Below are volume per atom and formation energy of 9 crystals that contain indium. None of the values is measured. They were computed in VASP with PBE.

```
crystal         structure  volume per atom (Å³)  formation energy (eV/atom)
AlIn2Sb2P            C2/m                  26.7                        0.03
Al3In2Sb4P            R3m                  30.5                       -0.15
Al2In4Sb3As3           Cm                  30.6                       -0.19
In3AsP2              C222                  27.5                       -0.23
In4As3P              Cmm2                  28.8                       -0.24
InTlCu2Se2S2           C2                  24.2                       -0.34
Al2GaInAsP3          Amm2                  22.8                       -0.44
YSc2AlIn2N6            Cm                  14.9                       -0.96
Li3InMo2As2O14        P-1                  12.5                       -1.78
```

Sorting by formation energy roughly sorts by volume per atom too. The crystals with a higher formation energy mostly show a larger volume per atom. Compare AlIn2Sb2P with Al2In4Sb3As3. The formation energy of AlIn2Sb2P is higher, at 0.03 eV/atom against -0.19 eV/atom. The volume per atom of AlIn2Sb2P is smaller, at 26.7 Å³ against 30.6 Å³. This breaks the trend. A mean formation energy of -0.21 eV/atom holds for the 5 crystals that contain phosphorus. The remaining ones average -0.82 eV/atom.